For this exercise we take 10 crystals that contain germanium and tabulate their minimum direct gap and volume per atom, values that were calculated with AM05 using VASP. The mean atomic mass is fixed by the formula, so it is not among the calculated results.

| crystal | mean atomic mass (u) | minimum direct gap (eV) | volume per atom (Å³) |
|---|---|---|---|
| SiGe (P3m1) | 50 | 0.772 | 21.532 |
| GeC (wurtzite) | 42 | 2.822 | 12.091 |
| Ba2ZrGeO6 (P4/mmm) | 53 | 2.087 | 13.360 |
| ScTaGe2O6 (Fm-3m) | 47 | 1.671 | 12.726 |
| GeO2 (P4_12_12) | 35 | 3.530 | 15.529 |
| SiGe2 (P-6m2) | 58 | 0.189 | 22.015 |
| SiGeO4 (P2_1) | 27 | 3.969 | 15.529 |
| SiGe3 (P-6m2) | 61 | 0.262 | 22.303 |
| Zn3GeO4 (P3m1) | 42 | 1.045 | 12.861 |
| SiGe4 (R-3m) | 64 | 0.273 | 22.498 |

There is a general tendency for the minimum direct gap to be smaller in crystals whose mean atomic mass is higher, even if not every pair follows it. One exception is Ba2ZrGeO6 compared with Zn3GeO4. Its mean atomic mass of 53 u exceeds the 42 u of Zn3GeO4, while its minimum direct gap of 2.087 eV is larger than the 1.045 eV of Zn3GeO4.

Likewise, SiGe4 has a higher mean atomic mass than SiGe2 (64 u versus 58 u), but its minimum direct gap is larger, with 0.273 eV for SiGe4 compared with 0.189 eV for SiGe2. The minimum direct gap ranges from 0.189 eV for SiGe2 up to 3.969 eV for SiGeO4. If we split the table, the 5 crystals that contain oxygen come to a mean minimum direct gap of 2.460 eV, and the remaining ones to 0.864 eV.